### Band gaps across crystals of three elements

For 10 crystals of three elements we have calculated the band gaps with PBE, using FLEUR MaX-R8.1, and the results are collected in the following table. The crystal structures used here had been relaxed beforehand with rev-vdW-DF2. The column for the mean atomic mass requires no calculation, as it is given by the formula of each crystal.

| crystal | mean atomic mass (u) | band gap (eV) |
|---|---|---|
| WTeSe (P-6m2) | 130.1 | 0.646 |
| ZnSnTe2 (R3m) | 109.8 | 0.337 |
| PtMoSe4 (P-3m1) | 101.2 | 0.000 |
| GeSb2Se4 (R3m) | 90.3 | 0.252 |
| GeSnSe2 (P2_1/m) | 87.3 | 0.526 |
| ZnSnSe2 (R3m) | 85.5 | 0.649 |
| PtReS4 (P2/m) | 84.9 | 0.000 |
| CrSBr (Pmmn) | 54.7 | 0.339 |
| ZnCd2F6 (Immm) | 44.9 | 2.998 |
| CrBC (R-3m) | 24.9 | 0.000 |

Although the band gap of ZnSnTe2, 0.337 eV, is close to that of CrSBr, 0.339 eV, the mean atomic mass of the two is clearly different: 109.8 u against 54.7 u. The mean atomic mass does not appear to follow the band gap in any clear way across this table. Among the crystals, 3 contain zinc. Their band gap averages 1.328 eV, and that of the others averages 0.252 eV.